# Crystals of space group R-3 that contain carbon: calculated Young's modulus, elastic constant C33 and elastic constant C44

We report the Young's modulus, elastic constant C33 and elastic constant C44 of 9 crystals of space group R-3 that contain carbon, calculated at the PET-OMat-S level with UPET 0.3.1. Unlike the other columns, the mean atomic mass follows from the composition. Whether each of these crystals can actually be made is not settled by such calculations, and some are known only on paper.

| crystal | Young's modulus (GPa) | C33 (GPa) | mean atomic mass (u) | C44 (GPa) |
|---|---|---|---|---|
| Zr3CN | 241.7 | 324 | 59.94 | 97.0 |
| LiAlC2O6 | 119.6 | 117 | 15.39 | 20.2 |
| C | 978.0 | 842 | 12.01 | 451.6 |
| RbAlC2O6 | 87.4 | 62 | 23.25 | 19.0 |
| ZnNiC2O6 | 155.4 | 155 | 24.41 | 44.1 |
| Hf3CN | 275.8 | 364 | 112.30 | 105.8 |
| Ti3CN | 282.0 | 368 | 33.92 | 118.4 |
| KAlC2O6 | 93.4 | 59 | 18.61 | 21.6 |
| CsAlC2O6 | 76.7 | 66 | 27.99 | 14.7 |

Among these crystals, C has the highest elastic constant C33 (842 GPa) and KAlC2O6 the lowest (59 GPa). The Young's modulus and the elastic constant C33 broadly rise together: where the Young's modulus is higher, the elastic constant C33 is mostly higher. An exception appears for KAlC2O6 and CsAlC2O6, where KAlC2O6 has the higher Young's modulus (93.4 GPa against 76.7 GPa) but a lower elastic constant C33 (59 GPa against 66 GPa). The elastic constant C33 grows steadily as one element is replaced by the next heavier one in its group (KAlC2O6 59 GPa, RbAlC2O6 62 GPa, CsAlC2O6 66 GPa).